The mean nearest-neighbour distance, band gap, formation energy and density of 9 crystals of space group P3m1 that contain iodine were calculated with r2SCAN in VASP and are tabulated below.

```json
[
  {"crystal": "Ag2ICl", "mean nearest-neighbour distance (Å)": 2.6623, "band gap (eV)": 1.368, "formation energy (eV/atom)": -0.4834, "density (g/cm³)": 5.07},
  {"crystal": "PdPtPI", "mean nearest-neighbour distance (Å)": 2.5955, "band gap (eV)": 0.000, "formation energy (eV/atom)": -0.1065, "density (g/cm³)": 9.48},
  {"crystal": "Cs3SbAsI9", "mean nearest-neighbour distance (Å)": 3.1629, "band gap (eV)": 1.629, "formation energy (eV/atom)": -1.1402, "density (g/cm³)": 4.53},
  {"crystal": "PdPtBiI", "mean nearest-neighbour distance (Å)": 2.8350, "band gap (eV)": 0.000, "formation energy (eV/atom)": -0.1540, "density (g/cm³)": 11.22},
  {"crystal": "PdPtAsI", "mean nearest-neighbour distance (Å)": 2.6763, "band gap (eV)": 0.000, "formation energy (eV/atom)": -0.1145, "density (g/cm³)": 9.81},
  {"crystal": "Sr2IBr2Cl", "mean nearest-neighbour distance (Å)": 2.9845, "band gap (eV)": 3.567, "formation energy (eV/atom)": -2.2787, "density (g/cm³)": 2.94},
  {"crystal": "PdPtSbI", "mean nearest-neighbour distance (Å)": 2.7853, "band gap (eV)": 0.000, "formation energy (eV/atom)": -0.2049, "density (g/cm³)": 9.90},
  {"crystal": "Pb2SbI", "mean nearest-neighbour distance (Å)": 3.1659, "band gap (eV)": 0.437, "formation energy (eV/atom)": -0.3545, "density (g/cm³)": 6.68},
  {"crystal": "Cd2PI", "mean nearest-neighbour distance (Å)": 2.6109, "band gap (eV)": 0.450, "formation energy (eV/atom)": -0.3668, "density (g/cm³)": 4.93}
]
```

In most cases the band gap is smaller where the formation energy is higher.